# Crystals that contain thallium: calculated band gaps

Listed here are 6 crystals that contain thallium together with their band gaps, as calculated in GPAW at the revPBE level. All structures used here had previously been relaxed with r2SCAN. No calculation is needed for the mean atomic mass, which is determined by the formula.

```
crystal,structure,mean atomic mass (u),band gap (eV)
Tl3Ru,P4_2/mnm,178.55,0.188
TlPbI3,Cmcm,158.46,2.191
SrTl2PbI6,C2/m,146.50,2.488
SrTlI3,Cmcm,134.54,3.475
Tl3AsSe3,R3m,132.14,0.795
Tl6SiGeF14,Cmmm,72.41,3.591
```

As a rule, though not always, a higher mean atomic mass comes with a smaller band gap. SrTl2PbI6 does not follow this pattern: its mean atomic mass is higher than that of Tl3AsSe3 (146.50 u against 132.14 u), yet its band gap is larger (2.488 eV against 0.795 eV). A similar mean atomic mass does not guarantee a similar band gap: SrTlI3 and Tl3AsSe3 have a mean atomic mass of 134.54 u and 132.14 u, but a band gap of 3.475 eV and 0.795 eV.